## Crystals of space group Pmmn: volume per atom and density of states near the Fermi level

Using the unnamed code with PBEsol, we calculated the volume per atom and density of states near the Fermi level for 11 crystals of space group Pmmn. The table shows what came out. The column with the mean atomic mass needs no calculation, since the formula fixes it.

| crystal | volume per atom (Å³) | DOS within 0.2 eV of the Fermi level (states/eV per atom) | mean atomic mass (u) |
|---|---|---|---|
| Ti2CN | 9.58 | 0.3 | 30.44 |
| TiTaC2 | 10.45 | 0.3 | 63.21 |
| Nb2CN | 10.79 | 0.4 | 52.96 |
| Ni3Mo | 11.43 | 0.8 | 68.01 |
| Ti3Si | 15.10 | 0.8 | 42.92 |
| Ti3Al | 16.22 | 0.9 | 42.65 |
| Ti3Sn | 17.38 | 1.1 | 65.58 |
| Au3Sb | 18.99 | 0.3 | 178.17 |
| CdSnSbCl | 26.05 | 0.2 | 97.08 |
| CdSnSbBr | 27.33 | 0.3 | 108.20 |
| CdSnSbI | 29.73 | 0.4 | 119.94 |

Of the crystals in the table, CdSnSbI has the largest volume per atom, at 29.73 Å³, and Ti2CN has the smallest volume per atom, at 9.58 Å³. As a rule of thumb for this table, the volume per atom is larger in crystals whose mean atomic mass is higher. Not every pair fits. TiTaC2 has a mean atomic mass of 63.21 u and Ti3Al one of 42.65 u, so the mean atomic mass of TiTaC2 is higher, but the volume per atom of TiTaC2 is smaller: 10.45 Å³, compared with 16.22 Å³ for Ti3Al.